Computed minimum direct gaps of selected crystals of space group I4/mmm

We calculated the minimum direct gaps of 10 crystals of space group I4/mmm with HSE03 in VASP, and the table summarizes the results. All structures used here were first relaxed with r2SCAN. No calculation was needed for the mean atomic mass, since it follows from the formula.

| crystal | mean atomic mass (u) | minimum direct gap (eV) |
|---|---|---|
| Pb3Te2S | 151.5 | 0.6 |
| Li2PdI6 | 98.0 | 0.9 |
| Na2PdI6 | 101.5 | 1.0 |
| Cs2PdI6 | 126.0 | 1.4 |
| Sc3InN4 | 38.2 | 1.6 |
| Sr2TiO4 | 41.0 | 3.4 |
| Na3ScI4F2 | 66.0 | 3.8 |
| Na3ScBr4F2 | 47.2 | 4.8 |
| Sr2HfO4 | 59.7 | 5.2 |
| Na3ScCl4F2 | 29.4 | 5.5 |

The minimum direct gap and the mean atomic mass tend to move in opposite directions here: a larger minimum direct gap usually comes with a lower mean atomic mass. Compare Sr2HfO4 with Sc3InN4. Although Sr2HfO4 has the larger minimum direct gap (5.2 eV versus 1.6 eV), its mean atomic mass of 59.7 u is higher than the 38.2 u of Sc3InN4. Another exception is found for Cs2PdI6 and Li2PdI6. With 1.4 eV, Cs2PdI6 has a larger minimum direct gap than Li2PdI6 with 0.9 eV, while the mean atomic mass of Cs2PdI6 (126.0 u) is higher than that of Li2PdI6 (98.0 u). Na3ScCl4F2 has the largest minimum direct gap in the table (5.5 eV), and Pb3Te2S the smallest (0.6 eV). The 3 crystals that contain fluorine have a mean minimum direct gap of 4.7 eV, compared with 2.0 eV for the others. The series Na3ScCl4F2 5.5 eV, Na3ScBr4F2 4.8 eV, Na3ScI4F2 3.8 eV replaces one element by the next one down its group each time. The minimum direct gap goes down at each step.